### Computed values of surface energy, work function and mean nearest-neighbour distance for films that contain ruthenium

For 12 films that contain ruthenium, the surface energy, work function and mean nearest-neighbour distance were obtained from PBEsol calculations carried out with GPAW 26.7.0, and the results are collected in the following table.

| crystal | crystal structure | film | surface energy (J/m²) | work function (eV) | mean nearest-neighbour distance (Å) |
|---|---|---|---|---|---|
| RuAsP(100) | Pmn2_1 | 7.3 Å | 1.818 | 4.59 | 2.31 |
| Ru2AsP(010) | Pmn2_1 | 16.9 Å | 2.119 | 4.67 | 2.39 |
| RuAs2(100) | Pnnm | 10.9 Å | 2.298 | 4.82 | 2.39 |
| NiRuGe2(100) | P2_1 | 4.7 Å | 1.639 | 4.55 | 2.40 |
| Ru2SiGe(100) | P2_1 | 4.8 Å | 1.966 | 4.60 | 2.42 |
| LaRu2Si2(100) | I4/mmm | 4.2 Å | 2.166 | 4.19 | 2.46 |
| Al4CuRu(11-20) | R-3m | 6.1 Å | 1.531 | 4.41 | 2.46 |
| AgRu(11-20) | WC type | 6.7 Å | 1.619 | 4.48 | 2.54 |
| NiRu3(110) | Pmmm | 8.6 Å | 2.561 | 5.21 | 2.54 |
| Al2Ru(001) | Fddd | 6.6 Å | 2.106 | 4.54 | 2.57 |
| TiTaRu2(110) | P4/mmm | 6.5 Å | 2.600 | 4.67 | 2.63 |
| Y5Ru2(001) | C2/c | 10.7 Å | 1.395 | 3.33 | 2.70 |

As a rule, those crystals whose work function is larger also have a surface energy that is higher. Not every pair follows the trend. RuAsP(100), whose work function is larger than that of LaRu2Si2(100) (4.59 eV versus 4.19 eV), has a surface energy of 1.818 J/m², which is lower than the 2.166 J/m² found for LaRu2Si2(100).

Although the work function of AgRu(11-20) (4.48 eV) is close to that of Al2Ru(001) (4.54 eV), the two differ markedly in surface energy, with 1.619 J/m² and 2.106 J/m². Among the crystals in the table, NiRu3(110) has the largest work function, at 5.21 eV, while Y5Ru2(001) has the smallest, at 3.33 eV.